Calculated formation energy, density and lattice parameter a of crystals of space group P312

For 12 crystals of space group P312, the formation energy, density and lattice parameter a given here were obtained from PBEsol calculations carried out with VASP. The mean atomic mass needs no calculation of the crystal and is obtained from the formula alone.

| crystal | formation energy (eV/atom) | density (g/cm³) | mean atomic mass (u) | a (Å) |
|---|---|---|---|---|
| SrMoSnO6 | -2.20 | 5.10 | 44.3 | 5.337 |
| InAg5PO6 | -0.84 | 7.98 | 60.1 | 5.449 |
| GeSnO4 | -1.50 | 3.45 | 42.6 | 5.392 |
| TaAl10Fe | -0.15 | 4.67 | 42.2 | 4.866 |
| TaAl10Re | -0.21 | 5.76 | 53.1 | 4.896 |
| SrPtTeO6 | -1.54 | 6.58 | 56.3 | 5.240 |
| Sn3O | -0.44 | 6.93 | 93.0 | 6.142 |
| SrBiSbO6 | -1.74 | 6.21 | 57.2 | 5.445 |
| Zr4Al2CO | -1.15 | 5.68 | 55.9 | 5.612 |
| SrMnSeO6 | -1.75 | 4.68 | 35.3 | 4.913 |
| TaMnAl10 | -0.16 | 4.65 | 42.1 | 4.875 |
| BaNaVF6 | -3.20 | 3.71 | 36.1 | 5.595 |

The density and the mean atomic mass tend to rise together: where the density is higher, the mean atomic mass is mostly higher too. The tendency does not hold for every pair. SrMnSeO6 has the higher density (4.68 g/cm³ against 3.45 g/cm³ for GeSnO4), yet its mean atomic mass of 35.3 u is lower than that of GeSnO4, at 42.6 u. Because density is mean atomic mass divided by volume per atom, the heavier atoms of GeSnO4 are more than offset by its larger volume per atom, 20.458 Å³ against 12.509 Å³ for SrMnSeO6, making GeSnO4 the less dense of the two. Among the entries, InAg5PO6 has the highest density at 7.98 g/cm³, while GeSnO4 has the lowest, at 3.45 g/cm³.